**Calculated density and mean nearest-neighbour distance for crystals of four elements**

This entry records density and mean nearest-neighbour distance of 10 crystals of four elements. The values were calculated with r2SCAN+D4, using the unnamed plane-wave code.

```
crystal             density (g/cm³)  mean nearest-neighbour distance (Å)
MgCdHg3S5 (Imm2)              5.993                                 2.52
SiBPN4 (R3)                   2.562                                 1.49
MgZn3Cd2O6 (P31m)             5.739                                 1.99
CuHClF (R3m)                  2.923                                 1.54
CdHgTeS (R3m)                 6.527                                 2.61
H2C4SN (P2_1/c)               1.722                                 1.26
NaH3SeO5 (Cc)                 2.715                                 1.38
Mg3Zn2CdTe6 (P31m)            4.702                                 2.70
KMg2InS4 (I-42m)              2.784                                 2.53
Na2In3AgS6 (C2/m)             4.710                                 2.67
```

Where the mean nearest-neighbour distance was larger, the density was mostly higher too. Mg3Zn2CdTe6 and MgCdHg3S5 did not fit the tendency. Mg3Zn2CdTe6 had the larger mean nearest-neighbour distance, 2.70 Å against 2.52 Å, and still the lower density, 4.702 g/cm³ against 5.993 g/cm³.